Ionisation energy, electron affinity and minimum direct gap for films with (110) faces

For 12 films with (110) faces we ran PBE0@PBE calculations in GPAW. The table shows the resulting ionisation energy, electron affinity and minimum direct gap. The geometries come from an earlier relaxation with PBEsol.

<table>
<tr><th>crystal</th><th>crystal structure</th><th>film</th><th>ionisation energy (eV)</th><th>electron affinity (eV)</th><th>minimum direct gap (eV)</th></tr>
<tr><td>In2Se3(110)</td><td>Imm2</td><td>11.6 Å</td><td>6.8</td><td>4.194</td><td>2.681</td></tr>
<tr><td>Cd2As2O7(110)</td><td>–</td><td>11 Å, O at the surface</td><td>9.0</td><td>4.497</td><td>4.786</td></tr>
<tr><td>Si2Ge(110)</td><td>C2/m</td><td>11.1 Å, H-capped</td><td>5.5</td><td>3.029</td><td>2.813</td></tr>
<tr><td>PbTe(110)</td><td>rock salt</td><td>13.6 Å</td><td>5.3</td><td>3.515</td><td>1.836</td></tr>
<tr><td>In2AsP(110)</td><td>–</td><td>9 Å, P at the surface</td><td>5.8</td><td>3.691</td><td>2.131</td></tr>
<tr><td>RbBr(110)</td><td>CsCl type</td><td>8.6 Å</td><td>6.5</td><td>0.964</td><td>5.505</td></tr>
<tr><td>GaAgSe2(110)</td><td>I-42d</td><td>8.4 Å</td><td>6.8</td><td>3.669</td><td>3.092</td></tr>
<tr><td>In5Sb2As3(110)</td><td>–</td><td>11 Å, Sb at the surface</td><td>5.1</td><td>3.577</td><td>1.552</td></tr>
<tr><td>ZnSe(110)</td><td>–</td><td>8 Å, Se at the surface</td><td>6.8</td><td>3.139</td><td>3.635</td></tr>
<tr><td>ZnGeP2(110)</td><td>I-42d</td><td>5.8 Å</td><td>6.2</td><td>4.778</td><td>1.525</td></tr>
<tr><td>SiTe2(110)</td><td>I-42d</td><td>20.0 Å</td><td>6.2</td><td>3.997</td><td>2.362</td></tr>
<tr><td>Pb2SeS(110)</td><td>P2/m</td><td>11.0 Å</td><td>5.5</td><td>3.643</td><td>1.867</td></tr>
</table>

Among these crystals, RbBr(110) has the largest minimum direct gap (5.505 eV) and ZnGeP2(110) the smallest (1.525 eV). On the whole, a larger minimum direct gap goes with a higher ionisation energy in this table. Expect some exceptions. An example that breaks the pattern: Si2Ge(110) (minimum direct gap 2.813 eV, ionisation energy 5.5 eV) and ZnGeP2(110) (minimum direct gap 1.525 eV, ionisation energy 6.2 eV). Although the minimum direct gap of Si2Ge(110) is larger, its ionisation energy is lower.